## Electron affinity, band gap and mean nearest-neighbour distance in films that contain oxygen

Calculations with HSE06 in the unnamed code give the electron affinity, band gap and mean nearest-neighbour distance shown here. The set holds 6 films that contain oxygen.

| crystal | crystal structure | film | electron affinity (eV) | band gap (eV) | mean nearest-neighbour distance (Å) |
|---|---|---|---|---|---|
| RbReO4(001) | I4_1/a | 16.2 Å | 2.738 | 5.955 | 1.928 |
| ThZrTiO6(010) | Cm | 7.8 Å | 2.076 | 5.054 | 1.945 |
| Li3AlGa2O6(010) | Cm | 4.6 Å | 3.252 | 3.949 | 1.761 |
| Mg2ZnCdO4(11-20) | P3m1 | 6.7 Å | 3.408 | 3.026 | 1.936 |
| SrSnO3(001) | Pnma | 8.6 Å | 4.071 | 2.852 | 2.101 |
| SnO2(101) | rutile | 13.3 Å | 5.951 | 2.326 | 2.026 |

- There is a tendency here. Crystals with a larger band gap mostly show a smaller electron affinity.
- Not every crystal fits. RbReO4(001) has a larger band gap than ThZrTiO6(010) (5.955 eV against 5.054 eV), but a larger electron affinity (2.738 eV against 2.076 eV).
- SnO2(101) has the largest electron affinity in the table, at 5.951 eV. ThZrTiO6(010) has the smallest electron affinity, at 2.076 eV.